## Calculated elastic constant C13, density, bulk modulus and minimum optical phonon frequency of crystals of space group R3m

For 8 crystals of space group R3m, the elastic constant C13, density, bulk modulus and minimum optical phonon frequency were calculated with PET-OMAD-S in UPET, and the results are collected in the table.

| crystal | C13 (GPa) | density (g/cm³) | bulk modulus (GPa) | min. optical phonon at Γ (cm⁻¹) |
|---|---|---|---|---|
| AlIn4As5 | 31.75 | 5.27 | 54.91 | 31 |
| MgZn2CdS4 | 44.87 | 3.84 | 65.22 | 42 |
| ZnAlSbTe | 25.86 | 4.97 | 49.08 | 47 |
| MgZnSe2 | 34.53 | 4.24 | 52.63 | 49 |
| W2Si3C5 | 142.49 | 7.56 | 229.55 | 63 |
| GeSe | 29.31 | 5.72 | 40.41 | 95 |
| Ti2NbN2 | 156.61 | 6.37 | 218.88 | 119 |
| TiRuCN | 151.30 | 7.42 | 258.67 | 165 |

Among these crystals, the bulk modulus is highest for TiRuCN and lowest for GeSe, at 258.67 GPa and 40.41 GPa respectively. Crystals with a higher bulk modulus tend to have a higher elastic constant C13 as well. The trend does not hold everywhere. Compared with MgZnSe2, AlIn4As5 has a higher bulk modulus (54.91 GPa against 52.63 GPa), but its elastic constant C13 is lower (31.75 GPa against 34.53 GPa). Of the crystals listed, 3 contain zinc. Their mean bulk modulus is 55.64 GPa, while that of the others is 160.48 GPa.